# Volume per atom, maximum zone-centre phonon frequency without LO shift and minimum optical phonon frequency of crystals that contain bromine

The table lists the volume per atom, maximum zone-centre phonon frequency without LO shift and minimum optical phonon frequency of 9 crystals that contain bromine, calculated with MACE-MPA-0 in MACE.

```
crystal	structure	volume per atom (Å³)	max. phonon at Γ, no LO shift (cm⁻¹)	min. optical phonon at Γ (cm⁻¹)
Bi4PBrO4	C2/m	20.473	487.82	-57.17
Li2Ag2BrCl3	Pmm2	20.820	251.58	-140.45
Li3Ag2BrCl4	R3m	24.904	397.13	13.64
NaAgIBr	R3m	29.477	134.15	25.86
CuAgIBr	R3m	29.604	145.08	28.76
Cs2InCuBr6	I4/mmm	35.383	255.13	-30.04
CsCaBr3	cubic perovskite	38.469	175.13	31.48
Cs4CaPb3Br12	Im-3m	42.442	180.62	-28.72
Tl3I2Br	P-6m2	43.418	118.75	17.66
```

The minimum optical phonon frequency ranges from -140.45 cm⁻¹ for Li2Ag2BrCl3 to 31.48 cm⁻¹ for CsCaBr3. Sorted by minimum optical phonon frequency, the crystals fall roughly into the reverse order by maximum zone-centre phonon frequency without LO shift. A higher minimum optical phonon frequency usually comes with a lower maximum zone-centre phonon frequency without LO shift. The tendency does not hold for CsCaBr3 and Tl3I2Br. The minimum optical phonon frequency of CsCaBr3, 31.48 cm⁻¹, is higher than that of Tl3I2Br, 17.66 cm⁻¹, but its maximum zone-centre phonon frequency without LO shift, 175.13 cm⁻¹, is higher than the 118.75 cm⁻¹ of Tl3I2Br. Among the 3 crystals that contain iodine, the minimum optical phonon frequency averages 24.09 cm⁻¹, and among the others it averages -35.21 cm⁻¹. In the table, a negative frequency denotes an imaginary frequency. An imaginary frequency shows that the structure is not stable in this form.